## Crystals that contain lead: density of states near the Fermi level and minimum optical phonon frequency

Listed here are 14 crystals that contain lead with their density of states near the Fermi level and minimum optical phonon frequency, as calculated with r2SCAN in VASP 6.6.1.

```
crystal           structure  DOS within 0.2 eV of the Fermi level (states/eV per atom)  min. optical phonon at Γ (cm⁻¹)
PtPb2              fluorite                                                      0.468                             91.5
Cd2Pb          antifluorite                                                      0.293                             77.2
PtPb              NiAs type                                                      0.471                             70.2
Au3Pb                 Fm-3m                                                      0.265                             64.5
Si5Pb                  P3m1                                                      0.099                             56.4
ZrPb2                  Cmcm                                                      0.355                             43.5
SiSn2Pb               P-4m2                                                      0.079                             38.2
PtPb                 P6/mmm                                                      0.709                            -39.7
YbPd2Pb2             I4/mmm                                                      0.419                            -60.3
Ir3Pb2Se2              R-3m                                                      0.268                            -60.9
VPb2O4               I4/mmm                                                      0.229                            -62.4
RhPb                 P6/mmm                                                      0.335                            -82.4
SrPbO3     cubic perovskite                                                      0.130                            -90.0
IrPb                 P6/mmm                                                      0.334                           -111.3
```

Between density of states near the Fermi level and minimum optical phonon frequency there is no evident link in these data. The minimum optical phonon frequency ranges from -111.3 cm⁻¹ for IrPb to 91.5 cm⁻¹ for PtPb2. In the table of phonon frequencies, a negative value stands for an imaginary frequency. Where one appears, I take it to mean that the structure is not stable in this form.